Summary of lattice parameter a and lattice parameter b for crystals of space group Pc that contain selenium

The table below lists the lattice parameter a and lattice parameter b of 8 crystals of space group Pc that contain selenium, calculated at the SevenNet-0 level with SevenNet 0.13.0.

| crystal | a (Å) | b (Å) |
|---|---|---|
| HfVSe4 | 6.4124 | 6.18 |
| HfTiSe4 | 6.4515 | 6.29 |
| ZrVSe4 | 6.3586 | 6.58 |
| ZrHfSe4 | 6.4364 | 6.82 |
| Li2MgSnSe2S2 | 6.6797 | 7.14 |
| Li2MgSnSe3S | 6.7632 | 7.23 |
| Li2MgSnSe4 | 6.8597 | 7.28 |
| SnSeS | 6.7795 | 8.49 |

Of the crystals listed, SnSeS has the largest lattice parameter b (8.49 Å) and HfVSe4 the smallest (6.18 Å). The data suggest that the lattice parameter a is generally larger for crystals with a larger lattice parameter b. ZrVSe4 and HfVSe4 are an exception: the lattice parameter b of ZrVSe4 is larger (6.58 Å against 6.18 Å), but its lattice parameter a of 6.3586 Å is smaller than that of HfVSe4 (6.4124 Å). The 4 crystals that contain tin have a mean lattice parameter b of 7.54 Å, against 6.47 Å for the remainder. It should be borne in mind that some of these crystals exist only on paper, and the calculations do not establish whether all of them can be made.